# Change in volume per atom and substitution energy of point defects in crystals that contain oxygen

This page collects the calculated change in volume per atom and substitution energy of 12 point defects in crystals that contain oxygen, obtained with PET-MAD-S 1.6+D3(BJ) in UPET 0.3.1.

| crystal | crystal structure | defect | change in volume (%) | substitution energy (eV) |
|---|---|---|---|---|
| Ba2SrZr3O9 | P4/mmm | La-doped, cell of 30 atoms | −0.6 | 0.35 |
| Ba2HfPbO6 | Fm-3m | Ta-doped, cell of 40 atoms | −1.5 | −7.88 |
| Li2NbBiO6 | R-3 | W-doped, cell of 40 atoms | −0.2 | 0.90 |
| MgH2SeO5 | C2/c | S-doped, cell of 36 atoms | −2.1 | −3.51 |
| Sc3Zn2InO8 | Cm | Ti-doped, cell of 28 atoms | −1.4 | 0.94 |
| SnO2 | P4_2/mnm | Ta-doped, cell of 24 atoms | −0.3 | −3.67 |
| LiGaPb2O6 | P-31m | V-doped, cell of 30 atoms | −1.9 | −5.30 |
| GaInO3 | P6_3/mmc | Sn-doped, cell of 30 atoms | 2.3 | 1.36 |
| Mg2SO | P4/mmm | F-doped, +0.5% biaxial strain in the (001) plane, cell of 32 atoms | −1.2 | −2.30 |
| MgTa2O6 | P4_2/mnm | Ti-doped, cell of 36 atoms | −0.3 | 1.70 |
| YAlO3 | Imma | Cd-doped, cell of 40 atoms | 0.0 | 7.33 |
| LiNbO2 | P6_3/mmc | V-doped, cell of 32 atoms | −1.8 | 0.36 |

A higher substitution energy tends to go with a larger change in volume per atom. Compare V-doped LiNbO2 and Ta-doped SnO2: the substitution energy of V-doped LiNbO2 is higher (0.36 eV against −3.67 eV), but its change in volume per atom is smaller (−1.8 % against −0.3 %).

The defects are neutral, and their energies are for atoms exchanged with the pure elements.